The density, lattice parameter b and volume per atom of crystals of space group Pnma from calculation

The 6 crystals of space group Pnma in the table were treated with SCAN in VASP 6.6.1, and their density, lattice parameter b and volume per atom are given as calculated.

```
crystal  density (g/cm³)  b (Å)  volume per atom (Å³)
Cs2O                 5.1  5.349                30.399
RbPbBr3              5.0  4.555                35.319
TiSi                 4.3  3.626                14.678
CsPbBr3              5.1  4.567                37.738
KPbBr3               4.9  4.506                33.005
BaO2                 5.7  5.364                16.551
```

No crystal in the table exceeds CsPbBr3 in volume per atom, at 37.738 Å³, and none falls below TiSi, at 14.678 Å³. Knowing the density of a crystal in this set says little about its volume per atom. In g/cm³, the density is 1.6605 times the mean atomic mass in u divided by the volume per atom in Å³.